Calculated values for crystals of space group P2/m: Poisson's ratio, density, longitudinal speed of sound and volume per atom

Each of the 10 crystals of space group P2/m in the table has been treated with MACE-MPA-0 in MACE, and the Poisson's ratio, density, longitudinal speed of sound and volume per atom given there are the results of these calculations.

| crystal | Poisson's ratio | density (g/cm³) | longitudinal speed of sound (km/s) | volume per atom (Å³) |
|---|---|---|---|---|
| ZrTa2NbN4 | 0.41 | 11.1 | 6.0 | 11.300 |
| HfTa2NbN4 | 0.41 | 12.8 | 5.6 | 11.139 |
| TiTa2NbN4 | 0.37 | 11.0 | 6.1 | 10.558 |
| ZnGaFe6 | 0.32 | 7.8 | 5.5 | 12.449 |
| MnFeNi3Pd3 | 0.30 | 9.5 | 5.3 | 13.257 |
| Pb8TeSe6S | 0.29 | 7.8 | 3.0 | 30.515 |
| Li2GaInO4 | 0.27 | 5.3 | 5.9 | 10.230 |
| TaNbAs4 | 0.27 | 8.7 | 5.3 | 18.147 |
| SiGeSn2O8 | 0.27 | 6.0 | 7.7 | 10.670 |
| Y2Sc2AlInN6 | 0.25 | 5.5 | 7.7 | 12.433 |

Crystals with a higher longitudinal speed of sound tend to have a smaller volume per atom. The tendency is not without exceptions. Thus Y2Sc2AlInN6 has a higher longitudinal speed of sound than Li2GaInO4 (7.7 km/s against 5.9 km/s), yet its volume per atom is larger: 12.433 Å³ compared with 10.230 Å³.